Crystals that contain titanium: band gap and mean nearest-neighbour distance

Below are the calculated band gap and mean nearest-neighbour distance of 8 crystals that contain titanium. The calculations used r2SCAN+D3(BJ) as implemented in the unnamed code.

| crystal | band gap (eV) | mean nearest-neighbour distance (Å) |
|---|---|---|
| BaTiSe3 (P4mm) | 0.0 | 2.65 |
| Ti4Te5S3 (Cm) | 0.0 | 2.55 |
| BaTiS3 (P4mm) | 0.0 | 2.53 |
| Ti2Sn2SeS7 (P3m1) | 0.3 | 2.51 |
| TiMoSe2S2 (P3m1) | 0.0 | 2.46 |
| BaTiO3 (P4mm) | 2.2 | 2.09 |
| CaTiO3 (I4/mcm) | 2.8 | 2.04 |
| TiO2 (I4_1/amd) | 2.5 | 1.93 |

The mean nearest-neighbour distance ranges from 1.93 Å for TiO2 to 2.65 Å for BaTiSe3. In most pairs of crystals, the one with the larger band gap has the smaller mean nearest-neighbour distance.

The tendency does not hold for Ti2Sn2SeS7 and TiMoSe2S2. Although the band gap of Ti2Sn2SeS7 is larger (0.3 eV compared with 0.0 eV), its mean nearest-neighbour distance of 2.51 Å is larger than the 2.46 Å of TiMoSe2S2. In the series BaTiO3 2.09 Å, BaTiS3 2.53 Å, BaTiSe3 2.65 Å, only one element changes, moving down a group of the periodic table, and the mean nearest-neighbour distance rises at each step.